I used SevenNet 0.13.0 with SevenNet-0 to calculate the bulk modulus and formation energy of the 13 crystals of space group I4mm in this table.

\begin{tabular}{lrr}
\hline
crystal & bulk modulus (GPa) & formation energy (eV/atom) \\
\hline
TiTaMo & 192.29 & -0.268 \\
MoSiGe & 190.38 & -0.379 \\
In2Ni3Pd & 112.64 & -0.121 \\
ErMn2AlAs & 86.54 & -0.492 \\
LuMn2AlAs & 91.95 & -0.483 \\
ZrTiMoN3 & 237.62 & -1.171 \\
Sr3ZrOsO7 & 130.69 & -2.516 \\
Ti4V4Mn4Fe3Co & 201.11 & -0.340 \\
AlGaInN3 & 165.41 & -0.276 \\
ZrHfTiN3 & 285.52 & -1.755 \\
Sr3ZrRuO7 & 124.86 & -2.549 \\
SmMn2AlAs & 78.42 & -0.484 \\
LaAl3Hg & 73.19 & -0.412 \\
\hline
\end{tabular}

ZrHfTiN3 has the highest bulk modulus in the table, 285.52 GPa, and LaAl3Hg has the lowest bulk modulus, 73.19 GPa. Set side by side, the formation energies and bulk moduli of these crystals show no clear pattern. Among the entries, 4 crystals contain titanium. Their mean bulk modulus is 229.13 GPa, while the others average 117.12 GPa.